Using GPAW with PBE, I calculated the mean nearest-neighbour distance, density and lattice parameter c of 8 crystals of the CdI2 type that contain ruthenium, and these are the values.

| crystal | mean nearest-neighbour distance (Å) | density (g/cm³) | c (Å) |
|---|---|---|---|
| Co2Ru | 2.5131 | 10.06 | 6.23 |
| CoRu2 | 2.6010 | 11.15 | 6.38 |
| NiRu2 | 2.6193 | 11.08 | 6.38 |
| CuRu2 | 2.6202 | 10.89 | 6.49 |
| PtRu2 | 2.6356 | 15.25 | 6.73 |
| IrRu2 | 2.6687 | 15.59 | 6.64 |
| Ir2Ru | 2.6953 | 18.91 | 6.68 |
| Pt2Ru | 2.7168 | 18.14 | 6.78 |

- The largest lattice parameter c I found is that of Pt2Ru (6.78 Å). The smallest lattice parameter c is that of Co2Ru (6.23 Å).
- The mean nearest-neighbour distance and the lattice parameter c tend to go together: a larger mean nearest-neighbour distance mostly comes with a larger lattice parameter c.
- An exception to this tendency: IrRu2 has a mean nearest-neighbour distance of 2.6687 Å, above the 2.6356 Å of PtRu2, but its lattice parameter c (6.64 Å) is smaller than that of PtRu2 (6.73 Å).